Maximum shift of a host atom and gap between filled and empty levels for oxygen vacancies

Included here are 10 oxygen vacancies, each with its maximum shift of a host atom and gap between filled and empty levels. The calculations were carried out in the unnamed code at the r2SCAN+D3(BJ) level.

```
crystal    crystal structure                                               defect  max. shift of a host atom (Å)  gap between filled and empty levels (eV)
AgCNO                   Cmcm                          O vacancy, cell of 31 atoms                          1.296                                      2.54
TaInO4                  P2/c  O vacancy (next to 1 In and 2 Ta), cell of 23 atoms                          0.677                                      2.57
K3NbO8                 I-42m            O vacancy (5-fold site), cell of 23 atoms                          0.618                                      3.24
Cu2O                   Pn-3m                          O vacancy, cell of 23 atoms                          0.329                                      1.17
SnPbO3                  Cmcm            O vacancy (site 2 of 2), cell of 29 atoms                          0.285                                      1.52
Cu2SO4                  Fddd                          O vacancy, cell of 27 atoms                          0.281                                      1.41
NaLiNb2O6                 R3            O vacancy (3-fold site), cell of 39 atoms                          0.181                                      0.40
BaY2O4                spinel                          O vacancy, cell of 27 atoms                          0.105                                      1.13
SrSc2O4                 Cmcm           O vacancy (next to 4 Sc), cell of 41 atoms                          0.061                                      0.60
LaYO3                    R32            O vacancy (site 1 of 2), cell of 39 atoms                          0.058                                      0.98
```

In most cases, the entries with a larger maximum shift of a host atom are also those with a larger gap between filled and empty levels. One counter-example is the O vacancy in AgCNO, whose maximum shift of a host atom of 1.296 Å is larger than the 0.618 Å of the O vacancy in K3NbO8. Even so, its gap between filled and empty levels is smaller, at 2.54 eV compared with 3.24 eV.